# Crystals that contain tin: formation energy, density of states near the Fermi level, volume per atom and density

For 6 crystals that contain tin I ran optPBE-vdW calculations in VASP to get the formation energy, density of states near the Fermi level, volume per atom and density. The values are in the table.

\begin{tabular}{lrrrrr}
\hline
crystal & structure & formation energy (eV/atom) & DOS within 0.2 eV of the Fermi level (states/eV per atom) & volume per atom (Å³) & density (g/cm³) \\
\hline
Zn2SiSnBi4 & I-4 & 0.1398 & 0.1 & 34.3 & 6.730 \\
BaCuSn3 & I4mm & -0.4178 & 0.3 & 28.0 & 6.617 \\
CaCoNiSn2 & I-4m2 & -0.2730 & 0.7 & 20.8 & 6.303 \\
Ge3Sn & P-4m2 & 0.0394 & 0.1 & 27.2 & 5.137 \\
SiGe3Sn2 & P3m1 & 0.0902 & 0.1 & 27.5 & 4.860 \\
PdSnCl6 & R-3 & -0.8200 & 0.9 & 24.5 & 3.714 \\
\hline
\end{tabular}

Where the density of states near the Fermi level is higher, the formation energy is usually lower. The rule is not strict. CaCoNiSn2 and BaCuSn3 do not fit the trend: density of states near the Fermi level 0.7 states/eV per atom against 0.3 states/eV per atom, yet formation energy -0.2730 eV/atom against -0.4178 eV/atom, so the formation energy of CaCoNiSn2 is higher.